Calculated densities of states near the Fermi level of crystals that contain tungsten

For this exercise I calculated the densities of states near the Fermi level of 9 crystals that contain tungsten with LDA, running SIESTA, and collected the results in the table below. Before these calculations, I relaxed the crystal structures with a different method, PBE. I did not calculate the mean atomic mass. It comes directly from the chemical formula.

```
crystal           DOS within 0.2 eV of the Fermi level (states/eV per atom)  mean atomic mass (u)
Ru4WMo3 (P-6m2)                                                       0.903                109.50
AgW2 (CdI2 type)                                                      0.790                158.52
TaVWC3 (Imm2)                                                         0.516                 75.29
Hf2W3N5 (P-6m2)                                                       0.421                 97.85
TaW2Si6 (Fmmm)                                                        0.259                 79.68
W3Mo2N5 (P-6m2)                                                       0.577                 81.35
WMo (Cmmm)                                                            0.550                139.90
TiVWN3 (Amm2)                                                         0.171                 54.11
TiWC (P3m1)                                                           0.374                 81.24
```

- I see a tendency for mean atomic mass and density of states near the Fermi level to go up together, with some exceptions.
- Not every pair fits. The density of states near the Fermi level of TiWC is lower than that of TaVWC3 (0.374 states/eV per atom against 0.516 states/eV per atom), although the mean atomic mass of TiWC is higher (81.24 u against 75.29 u).
- I split the table into the 3 crystals that contain molybdenum and the remaining ones. Their mean densities of states near the Fermi level are 0.677 states/eV per atom and 0.422 states/eV per atom.